Germanium-doped crystals: substitution energy, change in volume per atom and distance to the site's neighbours

This table gives calculated substitution energy, change in volume per atom and distance to the site's neighbours for 12 germanium-doped crystals. The method is PET-OMat-S, and the calculations were done in UPET.

| crystal | crystal structure | defect | substitution energy (eV) | change in volume (%) | mean distance to neighbours (Å) |
|---|---|---|---|---|---|
| B2TeS2 | I4_1md | Ge-doped, cell of 30 atoms | 0.739 | 4.371 | 2.367 |
| ZnSb | Pbca | Ge-doped, cell of 32 atoms | 0.526 | -1.227 | 2.594 |
| CaSi2 | R-3m | Ge-doped, −1.2% biaxial strain in the (0001) plane, cell of 48 atoms | -0.060 | 0.033 | 2.441 |
| Sc3InN | Pm-3m | Ge-doped, cell of 35 atoms | -0.221 | -1.068 | 3.116 |
| SrMgCuSb2 | P3m1 | Ge-doped, cell of 30 atoms | 0.944 | -1.318 | 2.623 |
| LaNbO4 | I4_1/a | Ge-doped, cell of 48 atoms | 4.455 | -0.708 | 1.814 |
| Al4C3 | R-3m | Ge-doped, cell of 28 atoms | 1.663 | 0.073 | 2.011 |
| In | fcc | Ge-doped, cell of 27 atoms | 0.339 | -0.823 | 3.295 |
| SrAl4 | I4/mmm | Ge-doped, cell of 25 atoms | -0.027 | 0.296 | 2.659 |
| Pd | fcc | Ge-doped, cell of 27 atoms | -1.671 | -0.287 | 2.762 |
| FeNi3 | Cu3Au type | Ge-doped, cell of 32 atoms | -0.155 | 0.918 | 2.533 |
| ZrHfAl4C5 | R3m | Ge-doped, cell of 33 atoms | 0.689 | 0.021 | 1.994 |

Among these crystals, Ge-doped LaNbO4 has the highest substitution energy (4.455 eV) and Ge-doped Pd the lowest substitution energy (-1.671 eV). As a rule here, the substitution energy is lower in crystals whose distance to the site's neighbours is larger. Not every crystal fits. Ge-doped SrMgCuSb2 has the larger distance to the site's neighbours (2.623 Å, against 2.441 Å for Ge-doped CaSi2) but the higher substitution energy (0.944 eV, against -0.060 eV).